For 9 crystals of space group Pm-3m that contain oxygen I ran PBEsol calculations in the unnamed code. The table shows the resulting density, lattice parameter a and minimum direct gap. The average atomic mass is fixed by the formula, so it doesn't depend on the calculations.

| crystal | density (g/cm³) | a (Å) | mean atomic mass (u) | minimum direct gap (eV) |
|---|---|---|---|---|
| BaSr3O4 | 5.39 | 5.230 | 58.0 | 2.3 |
| Zr3SnO8 | 6.61 | 5.074 | 43.4 | 0.4 |
| Sr3CdO4 | 5.76 | 5.021 | 54.9 | 0.6 |
| Mg3ZnO4 | 4.44 | 4.229 | 25.3 | 3.4 |
| Zr3HfO8 | 7.44 | 5.059 | 48.3 | 3.3 |
| Sr3PbO4 | 6.56 | 5.133 | 66.8 | 1.5 |
| Zr3TiO8 | 5.97 | 5.000 | 37.5 | 1.7 |
| Sr3MgO4 | 4.73 | 4.976 | 43.9 | 2.1 |
| Sr3CaO4 | 4.74 | 5.047 | 45.9 | 3.2 |

In general, the lattice parameter a and the mean atomic mass go up together here. Where the lattice parameter a is larger, the mean atomic mass tends to be higher too. I'd point to Zr3SnO8 and Sr3CdO4 as one exception. The lattice parameter a is 5.074 Å for Zr3SnO8 and 5.021 Å for Sr3CdO4, while the mean atomic mass is 43.4 u for Zr3SnO8 and 54.9 u for Sr3CdO4, so the mean atomic mass of Zr3SnO8 is lower despite its larger lattice parameter a.